The table lists 6 crystals that contain selenium with their band gap and mean nearest-neighbour distance. We calculate all values with HSE06+D3(BJ) in VASP 6.6.1.

```
crystal	structure	band gap (eV)	mean nearest-neighbour distance (Å)
CdSe	NiAs type	1.0	2.81
CdSe	P6_3/mmc	1.2	2.62
Se2C	rutile	2.9	1.68
CdSe	zinc blende	1.6	2.62
InSe	R3m	1.1	2.62
CdSe	wurtzite	1.7	2.62
```

As a rule, a larger band gap comes with a smaller mean nearest-neighbour distance. The rule is a tendency, not a law.